The mean nearest-neighbour distance, maximum atomic spin moment and density shown here for 8 crystals of space group P4/mmm are calculated values. VASP was used, with TPSS as the method.

| crystal | mean nearest-neighbour distance (Å) | max. spin moment of an atom (μB) | density (g/cm³) |
|---|---|---|---|
| Ba2NbFeO6 | 2.1643 | 3.528 | 6.353 |
| Mg2Mn2N | 2.1969 | 3.765 | 4.051 |
| Mn2CoNi | 2.4748 | 3.253 | 8.013 |
| FeNi | 2.4882 | 2.636 | 8.679 |
| Co2Pd | 2.5091 | 2.052 | 7.772 |
| Mn2CoPd | 2.5369 | 3.489 | 8.699 |
| Mn2CoPt | 2.5377 | 3.427 | 11.490 |
| CoAu | 2.7176 | 1.858 | 14.810 |

The highest density in the table is found for CoAu (14.810 g/cm³), the lowest for Mg2Mn2N (4.051 g/cm³). When the crystals are compared by mean nearest-neighbour distance, those with the larger values are mostly found to have a higher density too. This does not hold for every pair. Mg2Mn2N has a larger mean nearest-neighbour distance than Ba2NbFeO6 (2.1969 Å against 2.1643 Å), but a lower density (4.051 g/cm³ against 6.353 g/cm³). A steady rise in density is seen down the group: Mn2CoNi 8.013 g/cm³, Mn2CoPd 8.699 g/cm³, Mn2CoPt 11.490 g/cm³.